The table below collects the density of states near the Fermi level and mean nearest-neighbour distance of 11 sheets that contain germanium, all of which were calculated with PBEsol in GPAW.

| crystal | DOS within 0.2 eV of the Fermi level (states/eV per atom) | mean nearest-neighbour distance (Å) |
|---|---|---|
| MoGeO3 | 0.60 | 1.93 |
| HgGeSe3 | 0.49 | 2.63 |
| Ge3Te3SeS2 | 0.46 | 2.54 |
| ScInGeTe4 | 0.43 | 2.82 |
| CdGeSe3 | 0.43 | 2.62 |
| GeSnPbSe4 | 0.39 | 2.72 |
| InGeSbTe4 | 0.40 | 2.91 |
| Mn2GeO2 | 0.49 | 1.89 |
| ZnGeSe3 | 0.33 | 2.51 |
| Ga2GeSe4 | 0.19 | 2.55 |
| GePbSe2S2 | 0.26 | 2.50 |

No clear relation between the density of states near the Fermi level and the mean nearest-neighbour distance emerges from these results.